**Mean nearest-neighbour distance and elastic constant C33 for a set of crystals of space group P3m1**

We consider here 17 crystals of space group P3m1, whose mean nearest-neighbour distance and elastic constant C33 were computed with PET-MAD-S 1.6 in UPET 0.3.1 and are listed in the table that follows.

| crystal | mean nearest-neighbour distance (Å) | C33 (GPa) |
|---|---|---|
| Ge2SnTe2Se | 2.8291 | 26.1 |
| GaInTeSe | 2.6831 | 39.9 |
| Zn3Cd3Te5Se | 2.6756 | 86.0 |
| Cd4TeSe2S | 2.6391 | 75.9 |
| Mg6TeSe2S3 | 2.5089 | 75.3 |
| AlGa2In3P6 | 2.4339 | 158.9 |
| AlIn5As2P4 | 2.4290 | 140.8 |
| AlInP2 | 2.4153 | 152.9 |
| GePb3C2 | 2.3785 | 105.0 |
| Mg2Cu4Se3S3 | 2.3307 | 111.9 |
| TaWSiC | 2.3056 | 416.7 |
| TaNbC | 2.1920 | 416.3 |
| InTlN2 | 2.1899 | 192.1 |
| TiMoCN | 2.1574 | 529.1 |
| GaBP2 | 2.0792 | 305.9 |
| AlGa2AsN2 | 2.0035 | 270.6 |
| Ga2InB3N6 | 1.6950 | 665.7 |

There is a general tendency for the mean nearest-neighbour distance to be smaller in those crystals whose elastic constant C33 is higher. The tendency does not hold for AlGa2In3P6 and GePb3C2. Although the elastic constant C33 of AlGa2In3P6 is higher (158.9 GPa as against 105.0 GPa), its mean nearest-neighbour distance of 2.4339 Å is larger than the 2.3785 Å of GePb3C2. Likewise, TaWSiC has a higher elastic constant C33 than AlGa2AsN2 (416.7 GPa and 270.6 GPa respectively), but the mean nearest-neighbour distance of TaWSiC, at 2.3056 Å, is larger than that of AlGa2AsN2, at 2.0035 Å.